We calculate the volume per atom and density of 10 crystals that contain tungsten with RPBE in GPAW and collect the values in the table below. Unlike the other columns, the mean atomic mass follows directly from the formula.

```json
[
  {"crystal": "AuW3 (Fm-3m)", "mean atomic mass (u)": 187.1, "volume per atom (Å³)": 16.84, "density (g/cm³)": 18.46},
  {"crystal": "Al5W (P6_322)", "mean atomic mass (u)": 53.1, "volume per atom (Å³)": 15.75, "density (g/cm³)": 5.60},
  {"crystal": "TiW (CsCl type)", "mean atomic mass (u)": 115.9, "volume per atom (Å³)": 16.36, "density (g/cm³)": 11.76},
  {"crystal": "AuW (CsCl type)", "mean atomic mass (u)": 190.4, "volume per atom (Å³)": 17.21, "density (g/cm³)": 18.37},
  {"crystal": "TaWGe4 (P4/mmm)", "mean atomic mass (u)": 109.2, "volume per atom (Å³)": 16.17, "density (g/cm³)": 11.22},
  {"crystal": "WC (zinc blende)", "mean atomic mass (u)": 97.9, "volume per atom (Å³)": 13.14, "density (g/cm³)": 12.38},
  {"crystal": "WMo (R-3m)", "mean atomic mass (u)": 139.9, "volume per atom (Å³)": 16.58, "density (g/cm³)": 14.01},
  {"crystal": "AgW (CsCl type)", "mean atomic mass (u)": 145.9, "volume per atom (Å³)": 16.90, "density (g/cm³)": 14.33},
  {"crystal": "WMo (Cmmm)", "mean atomic mass (u)": 139.9, "volume per atom (Å³)": 16.15, "density (g/cm³)": 14.39},
  {"crystal": "Au3W (Fm-3m)", "mean atomic mass (u)": 193.7, "volume per atom (Å³)": 17.78, "density (g/cm³)": 18.09}
]
```

The table shows a tendency for the density to increase with the mean atomic mass. Compare Au3W with AuW3: Au3W has the higher mean atomic mass (193.7 u versus 187.1 u) but the lower density (18.09 g/cm³ versus 18.46 g/cm³). To find the density, we divide the mean atomic mass (in u) by the volume per atom (in Å³) and multiply by 1.6605, which yields g/cm³. We split the table: the 3 crystals that contain gold average 18.31 g/cm³ in density, the others 11.96 g/cm³. The density ranges from 5.60 g/cm³ for Al5W to 18.46 g/cm³ for AuW3.